Calculations with PBEsol in the unnamed code yield the mean nearest-neighbour distance, electron affinity and minimum direct gap for 19 films that contain nitrogen. These values make up the table.

| crystal | crystal structure | film | mean nearest-neighbour distance (Å) | electron affinity (eV) | minimum direct gap (eV) |
|---|---|---|---|---|---|
| Sc2Al3GaN6(10-10) | – | 9 Å, Sc at the surface | 1.920 | 1.73 | 2.16 |
| ScAlGaN3(11-20) | P3m1 | 8.1 Å | 1.903 | 2.75 | 1.85 |
| ZrZnN2(11-20) | P3m1 | 4.9 Å | 1.925 | 2.55 | 1.76 |
| ScN(110) | zinc blende | 5.1 Å | 2.026 | 2.31 | 1.54 |
| Sc4AlN5(100) | I4/m | 3.5 Å | 2.040 | 2.43 | 1.46 |
| ScInN2(010) | Cm | 7.1 Å | 2.052 | 3.22 | 1.33 |
| MgCd3Ge4N8(010) | – | 14 Å, Mg at the surface | 1.920 | 4.43 | 1.09 |
| YAlInN3(11-20) | P3m1 | 8.1 Å | 2.047 | 3.11 | 0.99 |
| Sc2AlInN4(010) | Cm | 6.3 Å | 1.998 | 3.24 | 0.97 |
| Al4As3N(10-10) | – | 14 Å, N at the surface | 2.252 | 3.93 | 0.91 |
| YScInN3(110) | I4mm | 7.0 Å | 2.234 | 2.88 | 0.87 |
| YSc3InN5(110) | I4mm | 6.9 Å | 2.206 | 2.73 | 0.85 |
| GaIn3N4(11-20) | R3m | 6.9 Å | 2.020 | 4.65 | 0.79 |
| In2PN(110) | Pmc2_1 | 10.0 Å | 2.209 | 4.57 | 0.73 |
| Sr2NF(001) | Fd-3m | 5.3 Å | 2.458 | 1.63 | 0.69 |
| In3AsPN(11-20) | P3m1 | 6.0 Å | 2.343 | 4.51 | 0.69 |
| Sc4AlInN6(010) | C2/m | 14.0 Å | 2.106 | 2.94 | 0.53 |
| Mg3N2(11-20) | R-3c | 8.1 Å | 2.042 | 2.55 | 0.44 |
| InN(10-10) | wurtzite | 12.3 Å | 2.108 | 4.96 | 0.22 |

Of all crystals in the table, Sc2Al3GaN6(10-10) has the largest minimum direct gap, at 2.16 eV. The smallest minimum direct gap belongs to InN(10-10), at 0.22 eV. The minimum direct gap mostly falls as the mean nearest-neighbour distance rises. One exception is Al4As3N(10-10). Its mean nearest-neighbour distance of 2.252 Å exceeds the 2.042 Å of Mg3N2(11-20), but its minimum direct gap (0.91 eV) is larger than that of Mg3N2(11-20) (0.44 eV).